For 12 crystals that contain oxygen, the table gives the band gap on the k-point mesh and net spin moment per atom outside the frozen 4f shells. These are calculated values, obtained with r2SCAN in VASP 6.6.1. All calculations start from structures relaxed with PBE+U. Gaps under 0.1 eV are given as zero. Note that the mean atomic mass comes from the formula alone, not from the calculations.

| crystal | mean atomic mass (u) | gap on the k-point mesh (eV) | net moment per atom, without frozen 4f (μB) |
|---|---|---|---|
| PrCrTeO6 (P-31c) | 46.28 | 2.37 | 0.33 |
| BaTbFe3O7 (Cmm2) | 47.98 | 1.97 | 0.42 |
| TbVSeO6 (P-31c) | 42.76 | 1.24 | 0.00 |
| Sr2SmFe3O8 (P4/mmm) | 44.37 | 1.00 | 0.00 |
| NaDyCrO4 (Cmme) | 43.07 | 0.00 | 0.29 |
| TbNiO3 (Pnma) | 53.12 | 0.00 | 0.20 |
| Sr2HoMn3O7 (Pmmm) | 47.46 | 0.00 | 0.97 |
| Ca2TmMn4O8 (Amm2) | 39.79 | 0.00 | 0.02 |
| Ho2Cr2O7 (I4_1/a) | 49.62 | 0.00 | 0.36 |
| BaPrMn2O6 (P4/mmm) | 48.41 | 0.00 | 0.70 |
| Ho3Mn2O7 (Cmcm) | 59.72 | 0.00 | 0.00 |
| Er3V3Mn2O14 (R-3m) | 44.93 | 0.00 | 0.45 |

Sorting the crystals by mean atomic mass does not put them in any recognizable order of net spin moment per atom outside the frozen 4f shells. For BaTbFe3O7 and Sr2HoMn3O7, the mean atomic mass hardly differs (47.98 u against 47.46 u), whereas the net spin moment per atom outside the frozen 4f shells does (0.42 μB against 0.97 μB).